Values of elastic constant C44, density of states near the Fermi level, minimum optical phonon frequency and elastic constant C33 calculated for crystals that contain niobium

For 9 crystals that contain niobium, the elastic constant C44, density of states near the Fermi level, minimum optical phonon frequency and elastic constant C33 given below were calculated with rVV10 in the unnamed plane-wave code.

```
crystal     structure  C44 (GPa)  DOS within 0.2 eV of the Fermi level (states/eV per atom)  min. optical phonon at Γ (cm⁻¹)  C33 (GPa)
TiNbSe         P4/nmm         22                                                        0.7                               59       62.2
TaNbS4          P-6m2         14                                                        0.9                               29       51.3
NbVS4           P-6m2          6                                                        0.6                               25       51.5
NbRuS4          P-6m2          7                                                        0.8                               24       68.8
NbWTe4          P-6m2         15                                                        0.6                               21       47.0
NbWSe4          P-6m2         10                                                        0.5                               20       58.5
NbFeS4          P-6m2          5                                                        0.7                               19       56.7
NbFeTe2Se2      P-6m2          5                                                        0.9                               14       60.1
NbSbSe4         P-6m2          1                                                        0.8                               10       42.2
```

TiNbSe has the highest elastic constant C44 in the table, at 22 GPa, and NbSbSe4 the lowest, at 1 GPa. Ordered by minimum optical phonon frequency, the crystals fall roughly into the same order of elastic constant C44. Compared with NbWTe4, NbVS4 has a higher minimum optical phonon frequency (25 cm⁻¹ against 21 cm⁻¹) but a lower elastic constant C44 (6 GPa against 15 GPa), contrary to the trend.